The table below lists band gap, electron affinity and ionisation energy for 14 single layers. All values were calculated at the LDA level with VASP. The crystal structures had been relaxed with PBE before these calculations.

```
crystal       band gap (eV)  electron affinity (eV)  ionisation energy (eV)
ZnHgCl4                2.35                     5.3                    7.66
SrCa3Cd4Br16           3.08                     4.5                    7.63
CaCdBr4                3.10                     4.5                    7.62
SrCaCd2Br8             3.03                     4.6                    7.60
Sr3CaCd4Br16           3.00                     4.6                    7.58
SrCdBr4                2.96                     4.6                    7.55
MgSnBr6                1.95                     5.6                    7.51
MoS3                   1.12                     5.6                    6.68
NbInS4                 0.17                     6.1                    6.31
Hf3SeS5                0.93                     5.4                    6.31
Hf6TeSeS10             0.56                     5.3                    5.88
SnBi2Te4               0.66                     4.7                    5.38
Sc2SnTe4               0.58                     4.8                    5.38
MgSn2O3                2.03                     3.0                    4.99
```

In this table the band gap is largest for CaCdBr4 and smallest for NbInS4, with values of 3.10 eV and 0.17 eV. A higher ionisation energy mostly goes with a larger band gap in this set. A counterexample is NbInS4 against MgSn2O3: its ionisation energy is higher (6.31 eV against 4.99 eV), but its band gap of 0.17 eV is smaller than the 2.03 eV of MgSn2O3.